**Crystals of space group P4mm: density and lattice parameter c**

The following table covers 6 crystals of space group P4mm and gives their density and lattice parameter c as calculated with r2SCAN-L in VASP. Unlike the other columns, the mean atomic mass follows from the formula rather than from the calculations.

| crystal | mean atomic mass (u) | density (g/cm³) | c (Å) |
|---|---|---|---|
| Al3NiCuPt | 66.4 | 8.398 | 8.83 |
| Al3NiCuIr | 65.9 | 8.563 | 8.76 |
| Ni2Pd2SiGe | 71.8 | 8.974 | 6.18 |
| Al3NiPtRu | 72.6 | 9.103 | 8.59 |
| Al3NiIrRu | 72.2 | 9.255 | 8.68 |
| Ni2Pt2SiGe | 101.4 | 12.584 | 6.13 |

Al3NiCuPt has the largest lattice parameter c in the table, at 8.83 Å, and Ni2Pt2SiGe the smallest, at 6.13 Å. A higher density usually goes with a smaller lattice parameter c in this set. The trend fails for Al3NiIrRu against Ni2Pd2SiGe: Al3NiIrRu leads in density (9.255 g/cm³ against 8.974 g/cm³), but its lattice parameter c is larger (8.68 Å against 6.18 Å). Similar densities, 8.974 g/cm³ for Ni2Pd2SiGe and 9.103 g/cm³ for Al3NiPtRu, go with distinct lattice parameters c, 6.18 Å and 8.59 Å.